This screening covered 10 crystals with the zinc-blende structure. Their band gaps were computed with rSCAN in GPAW and are collected in the table. Before these calculations, all structures were relaxed with a different method, PBE. The mean atomic mass is not a calculated result. It follows directly from the chemical formula.

```
crystal  mean atomic mass (u)  band gap (eV)
ZnS                        49          2.542
AlSb                       74          1.532
CuI                        95          1.517
CdTe                      120          1.017
SnC                        65          0.902
SiGe                       50          0.810
TiC                        30          0.697
TiGe                       60          0.415
InAs                       95          0.000
GeSn                       96          0.000
```

No clear relation between mean atomic mass and band gap shows up in this table. CuI and GeSn have nearly the same mean atomic mass (95 u and 96 u), but their band gap differs clearly: 1.517 eV against 0.000 eV. For the other crystals the mean band gap is 1.172 eV, whereas the 3 crystals that contain germanium average 0.408 eV.